### Results: density of states near the Fermi level and energy above the bulk of sheets that contain selenium

The values of density of states near the Fermi level and energy above the bulk shown here for 8 sheets that contain selenium come from PBE+D3(BJ) calculations carried out in VASP.

```
crystal              form  DOS within 0.2 eV of the Fermi level (states/eV per atom)  energy above the bulk (J/m²)
Ni2TeSe          2 layers                                                       0.80                          0.81
V2Mo2Te5Se3  single layer                                                       0.50                          0.71
TaTeSe           3 layers                                                       0.87                          0.64
HfTaSe2S2        2 layers                                                       0.36                          0.54
Hf2TiTe3Se3      2 layers                                                       0.26                          0.51
ZrHf2TaSe8       2 layers                                                       0.30                          0.50
HgSnSe3          3 layers                                                       0.46                          0.43
GeSe2            2 layers                                                       0.25                          0.38
```

Ni2TeSe has the highest energy above the bulk in the table, at 0.81 J/m², while GeSe2 has the lowest energy above the bulk, at 0.38 J/m². The density of states near the Fermi level and the energy above the bulk go roughly together in this table, in that a higher density of states near the Fermi level usually comes with a higher energy above the bulk. Comparing HgSnSe3 and Hf2TiTe3Se3 shows an exception. The density of states near the Fermi level is higher for HgSnSe3 (0.46 states/eV per atom) than for Hf2TiTe3Se3 (0.26 states/eV per atom). The energy above the bulk, however, is lower for HgSnSe3 (0.43 J/m²) than for Hf2TiTe3Se3 (0.51 J/m²). The mean energy above the bulk is 0.67 J/m² for the 4 crystals that contain tellurium and 0.46 J/m² for all the others.